**Computed surface energy, ionisation energy and electron affinity for films with (11-20) faces**

The table below lists the surface energy, ionisation energy and electron affinity of 11 films with (11-20) faces, all of which were calculated with PBE in VASP.

| crystal | crystal structure | film | surface energy (J/m²) | ionisation energy (eV) | electron affinity (eV) |
|---|---|---|---|---|---|
| GaSe(11-20) | NiAs type | 7.7 Å | 0.1 | 4.97 | 4.31 |
| InBP2(11-20) | R3m | 7.4 Å | 0.1 | 4.97 | 4.38 |
| In2Te3(11-20) | R-3m | 8.6 Å | 0.2 | 4.90 | 4.82 |
| In2SbAs(11-20) | P3m1 | 4.5 Å | 0.3 | 5.12 | 3.55 |
| Ag2BrCl(11-20) | R-3m | 6.1 Å | 0.3 | 5.56 | 4.82 |
| HgGeAsN(11-20) | P3m1 | 5.8 Å | 0.3 | 4.79 | 4.74 |
| AlGaInAs3(11-20) | P3m1 | 8.3 Å | 0.5 | 5.08 | 3.90 |
| MgBeO2(11-20) | P3m1 | 7.6 Å | 0.6 | 5.32 | 1.93 |
| ZnGeO3(11-20) | R3c | 5.1 Å | 0.9 | 6.76 | 5.37 |
| ScAlN2(11-20) | P3m1 | 8.4 Å | 1.4 | 4.26 | 2.16 |
| SiSnC2(11-20) | P6_3mc | 5.0 Å | 1.6 | 4.69 | 4.55 |

At the upper end of the electron affinity values stands ZnGeO3(11-20) with 5.37 eV, and at the lower end stands MgBeO2(11-20) with 1.93 eV. In the present set, the electron affinity varies without any clear dependence on the ionisation energy.